### Crystals of space group R-3m that contain palladium: lattice parameter a and Fermi velocity

This page collects 9 crystals of space group R-3m that contain palladium together with their lattice parameter a and Fermi velocity, which we calculated with r2SCAN using the unnamed code.

| crystal | a (Å) | mean Fermi velocity (×10⁵ m/s) |
|---|---|---|
| NiPd | 2.681 | 5.070 |
| FePd | 2.713 | 3.944 |
| Pd | 2.749 | 2.376 |
| TaPd | 2.849 | 4.928 |
| PdRuO2 | 2.871 | 2.916 |
| AlPd | 2.887 | 10.115 |
| CuPdO2 | 2.926 | 2.979 |
| MnPdO2 | 2.971 | 2.987 |
| PdIrO2 | 3.133 | 4.194 |

In this table the lattice parameter a and the Fermi velocity show no clear relation to each other. Averaged over the 4 crystals that contain oxygen, the Fermi velocity is 3.269 ×10⁵ m/s, compared with 5.287 ×10⁵ m/s for the rest. Looking at the Fermi velocity, the values span from 2.376 ×10⁵ m/s for Pd to 10.115 ×10⁵ m/s for AlPd. A similar lattice parameter a does not guarantee a similar Fermi velocity, as PdRuO2 and AlPd show. Their lattice parameter a values are 2.871 Å and 2.887 Å, but their Fermi velocity values are 2.916 ×10⁵ m/s and 10.115 ×10⁵ m/s.